### Calculated density and mean nearest-neighbour distance for crystals of space group R32 that contain lead

Below, the density and mean nearest-neighbour distance are listed for 8 crystals of space group R32 that contain lead. These values were obtained from calculations with PET-OMAD-S in UPET. The mean atomic mass is not a result of the calculations but follows directly from the formula.

```
crystal    density (g/cm³)  mean atomic mass (u)  mean nearest-neighbour distance (Å)
Sc2PbB2O7              3.6                  35.9                               1.6040
Sc2ZrPbO6              6.4                  48.4                               2.0467
BaAl2PbO6              7.3                  49.4                               2.0161
HfAl2PbO6              8.5                  53.6                               1.9696
Mg5Pb                  3.9                  54.8                               3.1778
SnPbBi2O6              8.4                  84.0                               2.1329
HgPbO3                10.4                  91.2                               2.2095
Ta3Nb3Pb2             13.7                 154.5                               2.7288
```

The largest mean nearest-neighbour distance in the table is found for Mg5Pb (3.1778 Å), and the smallest for Sc2PbB2O7 (1.6040 Å). Where the mean nearest-neighbour distance is larger, the mean atomic mass is mostly higher too.

This does not hold for Sc2ZrPbO6 and HfAl2PbO6. The mean nearest-neighbour distance of Sc2ZrPbO6 is larger (2.0467 Å against 1.9696 Å), but its mean atomic mass is lower, at 48.4 u against 53.6 u. Mg5Pb and HgPbO3 also depart from the tendency. Of the two, the larger mean nearest-neighbour distance belongs to Mg5Pb (3.1778 Å versus 2.2095 Å), whereas the mean atomic mass of Mg5Pb, 54.8 u, is lower than the 91.2 u of HgPbO3.